This table covers 13 crystals of space group Pm. The columns give transverse speed of sound and longitudinal speed of sound, calculated with PET-OMAD-S using UPET.

<table>
<tr><th>crystal</th><th>transverse speed of sound (km/s)</th><th>longitudinal speed of sound (km/s)</th></tr>
<tr><td>TiTaNbCN2</td><td>3.9</td><td>6.944</td></tr>
<tr><td>ZrTiMo2Si8</td><td>3.6</td><td>6.686</td></tr>
<tr><td>ZnGa2SnN4</td><td>3.5</td><td>6.435</td></tr>
<tr><td>Zr3HfSi4</td><td>3.6</td><td>6.128</td></tr>
<tr><td>Al5InAs3P3</td><td>3.2</td><td>5.843</td></tr>
<tr><td>Zr3Si2GeN8</td><td>2.8</td><td>5.773</td></tr>
<tr><td>Si6GeSn2PbC6</td><td>3.0</td><td>5.493</td></tr>
<tr><td>Si5Ge6Sn</td><td>3.0</td><td>5.319</td></tr>
<tr><td>Al2In3AsPN3</td><td>2.6</td><td>5.160</td></tr>
<tr><td>PdPt2IrSi4</td><td>2.6</td><td>5.091</td></tr>
<tr><td>ScNbVMo</td><td>2.3</td><td>5.069</td></tr>
<tr><td>Al2Ga2SbAs3</td><td>2.7</td><td>4.816</td></tr>
<tr><td>Cu4Bi3SbS8</td><td>2.0</td><td>3.795</td></tr>
</table>

Of all entries, TiTaNbCN2 has the highest longitudinal speed of sound (6.944 km/s). Cu4Bi3SbS8 has the lowest (3.795 km/s). Where the transverse speed of sound is higher, the longitudinal speed of sound is usually higher too. One exception involves Si5Ge6Sn and Zr3Si2GeN8. Of the two, Si5Ge6Sn has the higher transverse speed of sound, 3.0 km/s to 2.8 km/s. Its longitudinal speed of sound, at 5.319 km/s, is lower than the 5.773 km/s of Zr3Si2GeN8. For the 3 crystals that contain zirconium, the mean longitudinal speed of sound is 6.196 km/s. For the rest it is 5.396 km/s.